Calculations with PBE in VASP 6.6.1 gave the surface energy and band gap of the 14 films with (110) faces that contain fluorine shown below.

```
crystal         crystal structure    film  surface energy (J/m²)  band gap (eV)
Cs2ScInF6(110)              Fm-3m  10.0 Å                   0.17            3.0
Na4H3F(110)                P4/mmm   4.8 Å                   0.21            3.3
Cs2GaAgF6(110)              Fm-3m  12.7 Å                   0.28            2.7
PtF4(110)                    Fdd2  10.1 Å                   0.62            0.0
CsKF2(110)                 P4/mmm   8.8 Å                   0.08            4.4
LiAgF2(110)                 I-42d   7.3 Å                   0.28            2.1
Na2BrF(110)                P4/mmm   5.6 Å                   0.00            4.7
LaTaN2F2(110)              Cmc2_1   3.7 Å                   0.14            2.6
CsRbGeF6(110)               F-43m  12.7 Å                   0.13            5.8
LiF(110)                rock salt   7.2 Å                   0.76            6.0
LaOF(110)            half-Heusler  10.2 Å                   0.67            3.7
K2SiF6(110)                 Fm-3m  11.7 Å                   0.18            6.7
BaSrCl2F2(110)               Imma   4.3 Å                   0.23            5.5
CaHF(110)            half-Heusler   9.7 Å                   0.54            3.8
```

Within this set, the surface energy does not follow the band gap in any recognizable way. No crystal in the table exceeds the band gap of K2SiF6(110), which is 6.7 eV. None falls below that of PtF4(110), which is 0.0 eV.